### Density, formation energy and mean nearest-neighbour distance of crystals that contain tantalum

For 12 crystals that contain tantalum, we compute the density, formation energy and mean nearest-neighbour distance with PBEsol, using VASP, and collect the results in the table below. We do not calculate the mean atomic mass. We take it from the formula of each crystal.

```
crystal,structure,density (g/cm³),mean atomic mass (u),formation energy (eV/atom),mean nearest-neighbour distance (Å)
TaGe2Pb,Pmm2,8.82,133,0.6590,2.64
TaVC2,Imm2,10.35,64,-0.1700,2.14
Ta2Co9Mo,R-3m,12.04,82,-0.2220,2.45
TiTa3C4,C2/m,12.36,80,-0.7748,2.19
TaO4,P4/mcc,7.74,49,-1.2304,1.63
TiTa2Nb3N6,P3m1,10.21,64,-1.4167,2.20
LuTaGe2O6,P4/mmm,7.31,60,-1.9403,2.13
Li2TaSbO6,R3,6.56,41,-2.2835,1.97
TiTaPb2O6,Fm-3m,9.69,74,-2.3032,2.15
ZrTaPb2O6,Fm-3m,9.46,78,-2.3416,2.19
Ta2CuO6,P4_2/mnm,8.48,58,-2.3572,1.99
Na3TaNb2O9,Amm2,5.20,39,-2.6308,2.04
```

Crystals with a higher mean atomic mass tend to have a larger mean nearest-neighbour distance as well. The trend breaks for TaO4 and Na3TaNb2O9. Although the mean atomic mass of TaO4 is higher (49 u, compared with 39 u for Na3TaNb2O9), the mean nearest-neighbour distance of TaO4 is smaller (1.63 Å, compared with 2.04 Å). At 2.64 Å, the mean nearest-neighbour distance of TaGe2Pb is the largest mean nearest-neighbour distance in the table. The smallest mean nearest-neighbour distance belongs to TaO4, with 1.63 Å.